# Table of band gaps for crystals of space group P2_1/c

The following table gives calculated band gaps for 6 crystals of space group P2_1/c. The calculations used WC as implemented in GPAW. The crystal structures were relaxed beforehand with PBE. The mean atomic mass is given by the composition alone and requires no calculation of the crystal.

```
crystal,mean atomic mass (u),band gap (eV)
NbAlO4,30.65,1.65
TiNbO4,34.13,0.00
HfTiO4,48.39,2.01
NbWO4,56.79,0.00
TaNO,70.32,1.85
Pb2O3,92.48,1.02
```

In these crystals, the band gap and the mean atomic mass do not appear to be related in any clear way. Averaged over the 3 crystals that contain niobium, the band gap is 0.55 eV, compared with 1.63 eV for the remaining entries.